Calculations with PBEsol+DMFT in w2dynamics 1.1.5 on the bands of Quantum ESPRESSO 7.5 provided the maximum instantaneous d-shell moments of 7 crystals of space group P6_3/mmc, which are presented in the following table. The geometries were taken from an earlier relaxation with r2SCAN+rVV10. DMFT describes the paramagnet at 600 K. Unlike the other columns, the mean atomic mass is not a result of the calculations but is obtained from the formula of each crystal.

| crystal | max. instantaneous moment of a d shell (μB) | mean atomic mass (u) |
|---|---|---|
| NiSe2 | 1.056 | 72 |
| MoS2 | 1.726 | 53 |
| MoSe2 | 1.756 | 85 |
| MoTe2 | 1.784 | 117 |
| VS2 | 1.798 | 38 |
| VSe2 | 1.867 | 70 |
| VTe2 | 2.017 | 102 |

Taken across the table, mean atomic mass and maximum instantaneous d-shell moment vary without any evident pattern between them. Moving down the group for the element that varies gives MoS2 1.726 μB, MoSe2 1.756 μB, MoTe2 1.784 μB, with an increase in maximum instantaneous d-shell moment at every step. With a maximum instantaneous d-shell moment of 2.017 μB, VTe2 stands at the top of the set. NiSe2 stands at the bottom, with 1.056 μB.